### Computed values of density and mean nearest-neighbour distance for crystals of space group P-3m1

The following table gives 8 crystals of space group P-3m1 together with their density and mean nearest-neighbour distance, as obtained from r2SCAN+rVV10 calculations run in the unnamed code. The mean atomic mass, by contrast, is not a result of the calculations. It can be found from the formula.

```json
[
  {"crystal": "Ga2Fe2S5", "density (g/cm³)": 4.02, "mean atomic mass (u)": 45.72, "mean nearest-neighbour distance (Å)": 2.32},
  {"crystal": "AlNi2", "density (g/cm³)": 7.18, "mean atomic mass (u)": 48.12, "mean nearest-neighbour distance (Å)": 2.40},
  {"crystal": "In2CdSiO4", "density (g/cm³)": 6.27, "mean atomic mass (u)": 54.27, "mean nearest-neighbour distance (Å)": 1.99},
  {"crystal": "In2CdGeO4", "density (g/cm³)": 6.63, "mean atomic mass (u)": 59.83, "mean nearest-neighbour distance (Å)": 2.03},
  {"crystal": "In2CdSnO4", "density (g/cm³)": 6.50, "mean atomic mass (u)": 65.59, "mean nearest-neighbour distance (Å)": 2.08},
  {"crystal": "ZrSn2Pb3O9", "density (g/cm³)": 8.84, "mean atomic mass (u)": 72.95, "mean nearest-neighbour distance (Å)": 2.19},
  {"crystal": "Ga2Ge2Te5", "density (g/cm³)": 6.35, "mean atomic mass (u)": 102.52, "mean nearest-neighbour distance (Å)": 2.81},
  {"crystal": "SbTe", "density (g/cm³)": 6.41, "mean atomic mass (u)": 124.68, "mean nearest-neighbour distance (Å)": 3.02}
]
```

- The density is highest for ZrSn2Pb3O9 (8.84 g/cm³) and lowest for Ga2Fe2S5 (4.02 g/cm³).
- The density and the mean atomic mass seem to vary independently in this set of crystals, with no clear pattern linking them.
- Compare In2CdSiO4 6.27 g/cm³, In2CdGeO4 6.63 g/cm³, In2CdSnO4 6.50 g/cm³. These crystals differ in one element only, taken from successive periods of the same group, yet the density does not move steadily one way.